**Table of calculated effective electron mass and volume per atom: crystals of space group P4/mcc**

The table lists the effective electron mass and volume per atom of 9 crystals of space group P4/mcc, calculated with PBEsol in VASP.

```json
[
  {"crystal": "Sr2HfSnO6", "electron mass (mₑ)": 0.4, "volume per atom (Å³)": 13.3},
  {"crystal": "La2AlGaO6", "electron mass (mₑ)": 0.6, "volume per atom (Å³)": 11.2},
  {"crystal": "Sr2TaGaO6", "electron mass (mₑ)": 1.2, "volume per atom (Å³)": 12.3},
  {"crystal": "Sr2HfTiO6", "electron mass (mₑ)": 0.8, "volume per atom (Å³)": 12.6},
  {"crystal": "Sr2ZrHfO6", "electron mass (mₑ)": 0.7, "volume per atom (Å³)": 13.6},
  {"crystal": "Sr2TaAlO6", "electron mass (mₑ)": 0.8, "volume per atom (Å³)": 11.9},
  {"crystal": "Sr2GaSbO6", "electron mass (mₑ)": 0.3, "volume per atom (Å³)": 12.3},
  {"crystal": "La2ScAlO6", "electron mass (mₑ)": 0.7, "volume per atom (Å³)": 11.9},
  {"crystal": "Sr2ZrTiO6", "electron mass (mₑ)": 0.8, "volume per atom (Å³)": 12.8}
]
```

Of all entries, Sr2ZrHfO6 reaches the largest volume per atom (13.6 Å³), while La2AlGaO6 shows the smallest (11.2 Å³). Across these crystals, knowing the effective electron mass tells little about the volume per atom. Among the 3 crystals that contain aluminium, the mean volume per atom is 11.7 Å³, against 12.8 Å³ for all other entries.